This table contains 13 point defects in crystals that contain oxygen. Their distance to the site's neighbours, substitution energy and change in volume per atom were not taken from experiment but calculated with PBEsol in VASP 6.6.1.

| crystal | crystal structure | defect | mean distance to neighbours (Å) | substitution energy (eV) | change in volume (%) |
|---|---|---|---|---|---|
| CaH2CClO3 | C2/m | Mg-doped, cell of 32 atoms | 2.32 | 2.0 | −3.262 |
| Ba2ScNbO6 | Fm-3m | La-doped, cell of 40 atoms | 2.29 | 2.3 | 4.026 |
| Sc2TaNbO8 | P2 | Cd-doped, cell of 24 atoms | 2.23 | 8.3 | 2.453 |
| HfO2 | I4_1/amd | Pd-doped, −0.5% biaxial strain in the (001) plane, cell of 30 atoms | 2.01 | 10.8 | −1.425 |
| ZrGe3O8 | Immm | Nb-doped, cell of 24 atoms | 2.01 | −2.5 | 3.111 |
| RbKSn2O3 | R-3m | Sb-doped, cell of 28 atoms | 2.00 | 1.3 | −1.685 |
| In3BiO6 | R3 | Ge-doped, cell of 30 atoms | 1.98 | 1.1 | −1.820 |
| KNaTaNbO6 | Pmmm | Ti-doped, cell of 40 atoms | 1.98 | 1.4 | −0.555 |
| Ba2CuClO2 | R-3m | Pd-doped, cell of 24 atoms | 1.93 | 1.2 | 0.448 |
| Mn3O4 | I4_1/amd | Fe-doped, cell of 28 atoms | 1.92 | 0.7 | −1.011 |
| CaSiO3 | P-1 | Ga-doped, cell of 30 atoms | 1.82 | 5.9 | 2.521 |
| Zr2HfSiO8 | I-4 | Al-doped, cell of 48 atoms | 1.80 | 2.1 | 0.394 |
| SiO2 | P6_322 | Fe-doped, cell of 36 atoms | 1.77 | 6.9 | 1.287 |

The largest distance to the site's neighbours in the table is found for Mg-doped CaH2CClO3 (2.32 Å), the smallest for Fe-doped SiO2 (1.77 Å). No clear relation between the change in volume per atom and the distance to the site's neighbours is seen in this table. When the table is divided into the 3 crystals that contain silicon and the rest, mean values of the distance to the site's neighbours of 1.80 Å and 2.07 Å are found.